### Electron affinity, band gap and ionisation energy, calculated for films with (001) faces

This brief covers 7 films with (001) faces. Their electron affinity, band gap and ionisation energy were calculated with HSE06, run in VASP. Structures come from an earlier relaxation with PBE.

```json
[
  {"crystal": "LiCl(001)", "crystal structure": "rock salt", "film": "15.4 Å", "electron affinity (eV)": 1.0, "band gap (eV)": 7.058, "ionisation energy (eV)": 8.062},
  {"crystal": "MgO(001)", "crystal structure": "rock salt", "film": "12.7 Å", "electron affinity (eV)": 1.4, "band gap (eV)": 4.955, "ionisation energy (eV)": 6.383},
  {"crystal": "ZnWO4(001)", "crystal structure": "P2/c", "film": "10.0 Å", "electron affinity (eV)": 4.2, "band gap (eV)": 4.702, "ionisation energy (eV)": 8.905},
  {"crystal": "Si(001)", "crystal structure": "C2/m", "film": "11.1 Å, H-capped", "electron affinity (eV)": 3.6, "band gap (eV)": 1.827, "ionisation energy (eV)": 5.428},
  {"crystal": "Ge(001)", "crystal structure": "diamond", "film": "8.6 Å, H-capped", "electron affinity (eV)": 3.4, "band gap (eV)": 1.827, "ionisation energy (eV)": 5.233},
  {"crystal": "Mg2ZnO3(001)", "crystal structure": "Immm", "film": "4.5 Å", "electron affinity (eV)": 3.1, "band gap (eV)": 1.732, "ionisation energy (eV)": 4.876},
  {"crystal": "PbS(001)", "crystal structure": "rock salt", "film": "15.0 Å", "electron affinity (eV)": 3.4, "band gap (eV)": 1.393, "ionisation energy (eV)": 4.784}
]
```

LiCl(001) has the largest band gap (7.058 eV), while PbS(001) has the smallest band gap (1.393 eV). As a tendency, a larger band gap goes with a higher ionisation energy. LiCl(001) and ZnWO4(001) run against this: LiCl(001) has the larger band gap (7.058 eV against 4.702 eV), yet its ionisation energy is lower, 8.062 eV against 8.905 eV.